Using VASP at the r2SCAN level, we obtain the maximum atomic spin moments for 6 crystals that contain oxygen. The table below summarizes them. We take the crystal structures from relaxations carried out beforehand with PBE+U. The calculations do not produce the mean atomic mass. We obtain it from the formula.

| crystal | structure | mean atomic mass (u) | max. spin moment of an atom (μB) |
|---|---|---|---|
| KFeTe2O6 | P6_3mc | 44.6 | 4.2 |
| Rb2MnPd3O6 | R-3m | 53.4 | 3.0 |
| MnCr8Ni3O16 | Pmm2 | 32.2 | 4.4 |
| Sr2Co2SnO7 | P-42_1m | 43.7 | 2.9 |
| Sr3CoSb2O9 | Immm | 47.3 | 2.6 |
| Na2VGe3O9 | P6_3/m | 30.6 | 1.0 |

The maximum atomic spin moment spans a range from 1.0 μB for Na2VGe3O9 to 4.4 μB for MnCr8Ni3O16. In this table the mean atomic mass and the maximum atomic spin moment show no clear relation.